The substitution energy and change in volume per atom of tin-doped crystals, as calculated

Below are the substitution energy and change in volume per atom of 7 tin-doped crystals, all calculated with PET-OMat-S in UPET 0.3.1.

```
crystal  crystal structure                      defect  substitution energy (eV)  change in volume (%)
GaBO3                 R-3c  Sn-doped, cell of 40 atoms                     5.491                   4.7
SiO2                P6_322  Sn-doped, cell of 36 atoms                     4.724                   3.4
Si3GeO8                 C2  Sn-doped, cell of 24 atoms                     4.688                   3.9
TiH2              fluorite  Sn-doped, cell of 48 atoms                     3.807                   3.0
AlFe3                Fm-3m  Sn-doped, cell of 32 atoms                     1.147                   1.8
Al3Cu                 C2/m  Sn-doped, cell of 36 atoms                     0.771                   2.4
Si9Ge5                 R3m  Sn-doped, cell of 42 atoms                     0.539                   1.1
```

There is a tendency for a larger change in volume per atom to come with a higher substitution energy. Sn-doped Si3GeO8 doesn't follow this. Its change in volume per atom is larger than that of Sn-doped SiO2 (3.9 % against 3.4 %), yet its substitution energy, 4.688 eV, is lower than the 4.724 eV of Sn-doped SiO2. Looking at substitution energy, Sn-doped GaBO3 comes out highest at 5.491 eV and Sn-doped Si9Ge5 lowest at 0.539 eV. The defect energies are for neutral defects, with atoms exchanged with the pure elements.